For 6 crystals of space group Amm2, the Young's modulus, electronic permittivity, band gap and minimum optical phonon frequency come from calculations with PBEsol in Quantum ESPRESSO. The table collects them.

| crystal | Young's modulus (GPa) | electronic relative permittivity | band gap (eV) | min. optical phonon at Γ (cm⁻¹) |
|---|---|---|---|---|
| Mg4H7F | 85.11 | 3.7 | 3.74 | 127 |
| AlGaB2N4 | 437.31 | 5.2 | 2.99 | 197 |
| Al4AsP3 | 112.95 | 8.6 | 1.19 | 82 |
| HfSi3C4 | 230.76 | 9.9 | 0.87 | 130 |
| TiSi3C4 | 286.95 | 10.4 | 1.39 | 185 |
| ZrSi3C4 | 217.95 | 10.9 | 0.83 | 147 |

At the top of the range in minimum optical phonon frequency is AlGaB2N4, with 197 cm⁻¹. At the bottom is Al4AsP3, with 82 cm⁻¹. In general, a higher minimum optical phonon frequency goes with a higher Young's modulus. Compare Mg4H7F with Al4AsP3. The minimum optical phonon frequency is 127 cm⁻¹ for Mg4H7F and 82 cm⁻¹ for Al4AsP3. The Young's modulus is 85.11 GPa for Mg4H7F and 112.95 GPa for Al4AsP3, so it is lower for the crystal with the higher minimum optical phonon frequency. The series TiSi3C4 185 cm⁻¹, ZrSi3C4 147 cm⁻¹, HfSi3C4 130 cm⁻¹ replaces one element by the next one down its group. The minimum optical phonon frequency decreases at every step.